Here we present mean nearest-neighbour distance and surface energy for 8 films with (110) faces, all calculated with PET-MAD-S 1.6 in UPET 0.3.1.

```
crystal,crystal structure,film,mean nearest-neighbour distance (Å),surface energy (J/m²)
PbTe(110),rock salt,9.1 Å,3.0594,0.3
In(110),bcc,16.2 Å,3.2227,0.3
GaSb(110),zinc blende,6.5 Å,2.6407,0.6
Al2Pt(110),antifluorite,10.5 Å,2.5002,1.4
NiCu3(110),Pmmm,4.2 Å,2.4210,1.8
TiPtSi(110),half-Heusler,10.4 Å,2.4840,2.2
YN(110),rock salt,10.3 Å,2.2828,2.3
TiTaRu2(110),P4/mmm,8.8 Å,2.6148,2.5
```

Crystals with a higher surface energy tend to have a smaller mean nearest-neighbour distance. An exception appears for TiTaRu2(110) and NiCu3(110), where TiTaRu2(110) has the higher surface energy (2.5 J/m² against 1.8 J/m²) but a larger mean nearest-neighbour distance (2.6148 Å against 2.4210 Å).